The following table holds results for 7 crystals with the rock-salt structure, namely their volume per atom, effective hole mass and band gap. These were computed with vdW-DF-cx in SIESTA. No calculation is involved in the mean atomic mass, which is obtained from the formula.

```
crystal,volume per atom (Å³),mean atomic mass (u),hole mass (mₑ),band gap (eV)
MgS,18.02,28.18,0.49,2.822
RbH,26.99,43.24,0.90,2.948
NaBr,27.01,51.45,1.04,4.351
MgSe,20.99,51.64,0.36,2.051
SrS,27.15,59.84,0.50,2.447
MgTe,26.61,75.95,0.30,0.557
PbS,26.50,119.63,0.13,0.434
```

At 1.04 mₑ, the effective hole mass of NaBr is the largest in this set, while PbS has the smallest effective hole mass, 0.13 mₑ. Across most of the table, the crystals with a larger band gap are also the ones with a larger effective hole mass. This does not hold for MgS and SrS. Although MgS has the larger band gap of the two (2.822 eV against 2.447 eV), its effective hole mass is smaller, at 0.49 mₑ against 0.50 mₑ. In the series MgS 0.49 mₑ, MgSe 0.36 mₑ, MgTe 0.30 mₑ, only one element changes, moving down a group of the periodic table, and the effective hole mass falls at each step.